For 9 crystals of space group P4_2/mnm I have put together the transverse speed of sound and density below. None of these numbers are measured. They come from SevenNet-l3i5 calculations run in SevenNet.

```
crystal,transverse speed of sound (km/s),density (g/cm³)
MgSb2O6,4.01,5.8
Ta2ZnO6,3.06,8.1
NiF2,2.93,4.7
Ta2CdO6,2.92,8.2
LuCo4P2,2.78,9.1
MnF2,2.59,3.7
CoF2,2.41,4.4
CuBi2O6,1.96,7.9
LuPd4P2,1.55,9.7
```

Of the crystals in the table, MgSb2O6 has the highest transverse speed of sound (4.01 km/s) and LuPd4P2 the lowest transverse speed of sound (1.55 km/s). In this table the transverse speed of sound and the density show no clear relation to each other. NiF2 and Ta2CdO6 have nearly the same transverse speed of sound (2.93 km/s and 2.92 km/s), but their density differs clearly: 4.7 g/cm³ against 8.2 g/cm³.